### Results for crystals of four elements: shear modulus, minimum optical phonon frequency, density of states near the Fermi level and Drude plasma energy

The following table holds results for 6 crystals of four elements, namely their shear modulus, minimum optical phonon frequency, density of states near the Fermi level and Drude plasma energy. These were computed with r2SCAN in the unnamed code.

| crystal | structure | shear modulus (GPa) | min. optical phonon at Γ (cm⁻¹) | DOS within 0.2 eV of the Fermi level (states/eV per atom) | Drude plasma energy (eV) |
|---|---|---|---|---|---|
| TiTaAlRh | P4mm | 86 | 112.7 | 0.6 | 3.6 |
| TiTaSi2Ge2 | F222 | 117 | 125.9 | 0.3 | 4.3 |
| HfTiSi2Ge2 | F222 | 101 | 120.2 | 0.3 | 5.4 |
| PtIrWMo | Pmm2 | 185 | 106.0 | 0.5 | 5.5 |
| Ti2NbC2N | I4mm | 208 | 208.7 | 0.3 | 5.9 |
| HfNbCN | P4/mmm | 188 | 171.6 | 0.4 | 7.5 |

The shear modulus ranges from 86 GPa for TiTaAlRh to 208 GPa for Ti2NbC2N. Across most of the table, the crystals with a higher Drude plasma energy are also the ones with a higher shear modulus. One exception is HfTiSi2Ge2 compared with TiTaSi2Ge2: its Drude plasma energy is higher, 5.4 eV against 4.3 eV, but its shear modulus of 101 GPa is lower than the 117 GPa of TiTaSi2Ge2. A similar Drude plasma energy does not mean a similar shear modulus here. The Drude plasma energy is 5.4 eV for HfTiSi2Ge2 and 5.5 eV for PtIrWMo, while the shear modulus is 101 GPa and 185 GPa.